The work function, mean nearest-neighbour distance and surface energy of films with (10-10) faces that contain silver

The following table lists 11 films with (10-10) faces that contain silver together with their work function, mean nearest-neighbour distance and surface energy, values that were obtained from PBEsol calculations carried out in VASP.

```
crystal            crystal structure    film  work function (eV)  mean nearest-neighbour distance (Å)  surface energy (J/m²)
ScAgGe(10-10)                  P-62m   9.8 Å                 4.4                                 2.67                    1.6
InAgO2(10-10)                   R-3m   4.7 Å                 5.5                                 2.04                    1.5
NiAg(10-10)                     R-3m   4.7 Å                 4.8                                 2.44                    1.5
Cu2Ag(10-10)                   P-3m1   7.0 Å                 4.6                                 2.50                    1.4
MgAl2AgAu2(10-10)              P-3m1  11.6 Å                 4.7                                 2.63                    1.3
Ca3Ag3AsP2(10-10)              P-62m   6.0 Å                 2.8                                 2.65                    1.1
Ag(10-10)                        hcp  12.4 Å                 4.5                                 2.83                    1.0
AgAuPd2Sn2(10-10)              P-3m1   4.0 Å                 4.4                                 2.64                    1.0
MgAg(10-10)                     R-3m   4.3 Å                 3.8                                 2.78                    0.9
In3Ag2(10-10)                  P-3m1   4.1 Å                 4.0                                 2.86                    0.8
LiAgF2(10-10)                   R-3m   3.4 Å                 4.9                                 1.91                    0.8
```

As a rough tendency, rather than a strict rule, the mean nearest-neighbour distance is smaller for those crystals whose work function is larger. An exception can be seen in Ag(10-10) compared with Ca3Ag3AsP2(10-10), since Ag(10-10) has a larger work function (4.5 eV as opposed to 2.8 eV) but a larger mean nearest-neighbour distance (2.83 Å as opposed to 2.65 Å). Within this set, InAgO2(10-10) has the largest work function, at 5.5 eV, whereas Ca3Ag3AsP2(10-10) has the smallest work function, at 2.8 eV.